## Calculated Poisson's ratio and elastic constant C13 for crystals that contain boron

Below you find the Poisson's ratio and elastic constant C13 for 9 crystals that contain boron. The numbers are calculated values. We used PBEsol in VASP.

| crystal | structure | Poisson's ratio | C13 (GPa) |
|---|---|---|---|
| B6Bi | R-3m | 0.185 | 42 |
| InB4Sb4P | I-4 | 0.209 | 58 |
| AlB2Sb3 | I-4m2 | 0.240 | 54 |
| NaBO2 | I-42d | 0.247 | 107 |
| AlBSb2 | R3m | 0.256 | 38 |
| InBN2 | P-4m2 | 0.279 | 155 |
| InBP2 | R3m | 0.287 | 60 |
| YNi2B2C | I4/mmm | 0.325 | 151 |
| WB | WC type | 0.372 | 233 |

The highest elastic constant C13 belongs to WB (233 GPa). The lowest elastic constant C13 belongs to AlBSb2 (38 GPa). In most cases a higher Poisson's ratio goes with a higher elastic constant C13. Compare AlBSb2 with InB4Sb4P. The Poisson's ratio is 0.256 for AlBSb2 and 0.209 for InB4Sb4P. By the tendency, you would expect the opposite of what we find: the elastic constant C13 of AlBSb2 is lower, 38 GPa against 58 GPa. Among the crystals that contain antimony, 3 in all, the mean elastic constant C13 is 50 GPa. Among the others it is 125 GPa.